This section reports the elastic constant C13 and mean nearest-neighbour distance of 10 crystals that contain beryllium. The values were computed at the PBE level using VASP 6.6.1.

| crystal | structure | C13 (GPa) | mean nearest-neighbour distance (Å) |
|---|---|---|---|
| BeInP | P4/nmm | 13.2 | 2.496 |
| HfBe5 | P6/mmm | 54.6 | 2.234 |
| BeGeAs2 | I-42d | 43.0 | 2.317 |
| BeSiAs2 | I-42d | 47.8 | 2.296 |
| ZnBe5 | P6/mmm | 24.9 | 2.198 |
| LiBeAs | P4/nmm | 21.4 | 2.444 |
| BeO | wurtzite | 82.8 | 1.657 |
| BeCdSeS | P3m1 | 37.6 | 2.309 |
| BeCd2Te2Se | P3m1 | 28.7 | 2.552 |
| LiBeBi | P6_3/mmc | 7.2 | 2.692 |

The mean nearest-neighbour distance ranges from 1.657 Å for BeO to 2.692 Å for LiBeBi. The mean nearest-neighbour distance and the elastic constant C13 tend to move in opposite directions. The tendency does not hold for BeGeAs2 and ZnBe5: BeGeAs2 has the larger mean nearest-neighbour distance, 2.317 Å against 2.198 Å, but a higher elastic constant C13, 43.0 GPa against 24.9 GPa.